Listed are 13 crystals of space group Amm2 together with their formation energy, volume per atom, density of states near the Fermi level and density. The values were calculated in VASP 6.6.1 with AM05. Whether each of these crystals can actually be synthesized is not shown by such calculations. Some are known only as hypothetical structures.

| crystal | formation energy (eV/atom) | volume per atom (Å³) | DOS within 0.2 eV of the Fermi level (states/eV per atom) | density (g/cm³) |
|---|---|---|---|---|
| LiNi3Cu3Sn | -0.05 | 12.1 | 0.49 | 8.428 |
| LiGaNi3Cu3 | -0.11 | 11.2 | 0.53 | 8.239 |
| W2Si3Ge | -0.37 | 13.6 | 0.10 | 10.647 |
| NbAl2CoNi2 | -0.41 | 12.5 | 0.58 | 7.129 |
| TaAl2CoNi2 | -0.44 | 12.5 | 0.57 | 9.098 |
| TaRe2WP4 | -0.47 | 14.2 | 0.49 | 12.577 |
| Ta2Si3Ge | -0.47 | 14.7 | 0.28 | 9.772 |
| V2Si3Ge | -0.48 | 12.9 | 0.41 | 5.553 |
| Al3CoNiCu | -0.51 | 11.9 | 0.44 | 6.085 |
| Mo2Si3Ge | -0.54 | 13.6 | 0.09 | 7.110 |
| Al3NiCuRu | -0.56 | 12.6 | 0.41 | 6.684 |
| TiAl2CoNi2 | -0.57 | 12.1 | 0.65 | 6.377 |
| Al3NiCuRh | -0.67 | 12.6 | 0.33 | 6.716 |

With 14.7 Å³, Ta2Si3Ge shows the largest volume per atom of the set, while LiGaNi3Cu3, with 11.2 Å³, shows the smallest. Crystals with a larger volume per atom tend, on the whole, to have a lower density of states near the Fermi level. An exception is TaRe2WP4 compared with Al3NiCuRh: its volume per atom is larger, 14.2 Å³ against 12.6 Å³, yet its density of states near the Fermi level, 0.49 states/eV per atom, is higher than the 0.33 states/eV per atom of Al3NiCuRh. Separating the 8 crystals that contain nickel from the others gives mean volume per atom values of 12.2 Å³ and 13.8 Å³ respectively. Although the volume per atom of NbAl2CoNi2 (12.5 Å³) is close to that of Al3NiCuRh (12.6 Å³), their density of states near the Fermi level values, 0.58 states/eV per atom and 0.33 states/eV per atom, are distinctly different.